Maximum zone-centre phonon frequency without LO shift, elastic constant C33 and Young's modulus of crystals of three elements

The table below holds the maximum zone-centre phonon frequency without LO shift, elastic constant C33 and Young's modulus for 12 crystals of three elements. All values are computed with PET-OMat-S in UPET 0.3.1.

| crystal | structure | max. phonon at Γ, no LO shift (cm⁻¹) | C33 (GPa) | Young's modulus (GPa) |
|---|---|---|---|---|
| HfVN2 | P4/mmm | 535 | 541 | 337 |
| Al5Ga2N7 | R3m | 800 | 408 | 293 |
| TaCrN2 | R-3m | 530 | 300 | 292 |
| AgRhIr2 | P3m1 | 207 | 323 | 231 |
| MnFe2Pt9 | P4/mmm | 197 | 268 | 208 |
| Fe6Ni5Pt | P4/mmm | 274 | 208 | 207 |
| FePdPt2 | P4/mmm | 204 | 252 | 197 |
| Co3Ge2Se2 | R-3m | 365 | 155 | 134 |
| Y3Te3N | P-62m | 604 | 107 | 58 |
| Sc3V3N8 | P-6 | 940 | 229 | 57 |
| NiPtSi4 | R-3m | 361 | 165 | 57 |
| Li2IBr | P4/mmm | 242 | 37 | 34 |

As a rule, the Young's modulus is higher where the elastic constant C33 is higher, though not in every case. Against this tendency, the Young's modulus of Sc3V3N8 (57 GPa) is lower than that of Co3Ge2Se2 (134 GPa), although Sc3V3N8 has a higher elastic constant C33 (229 GPa against 155 GPa). Of all the crystals here, HfVN2 has the highest elastic constant C33 (541 GPa) and Li2IBr the lowest elastic constant C33 (37 GPa).